# Crystals of the CsCl type: computed band gap and lattice parameter a

For 8 crystals of the CsCl type, the band gap and lattice parameter a were computed with LDA in VASP 6.6.1. The table shows them.

```
crystal  band gap (eV)   a (Å)
TiNi               0.0  2.9391
NaAl               0.0  3.5174
CsH                2.4  3.6503
KI                 3.3  4.1255
CsI                3.8  4.4088
KBr                4.1  3.8351
CsBr               4.5  4.1488
CsCl               5.0  3.9767
```

There is a tendency for the lattice parameter a to be larger in crystals whose band gap is larger. Not every pair follows the tendency. CsCl has a larger band gap than CsI (5.0 eV against 3.8 eV), yet its lattice parameter a of 3.9767 Å is smaller than the 4.4088 Å of CsI. The 4 crystals that contain caesium have a mean band gap of 3.9 eV. For the others the mean is 1.8 eV.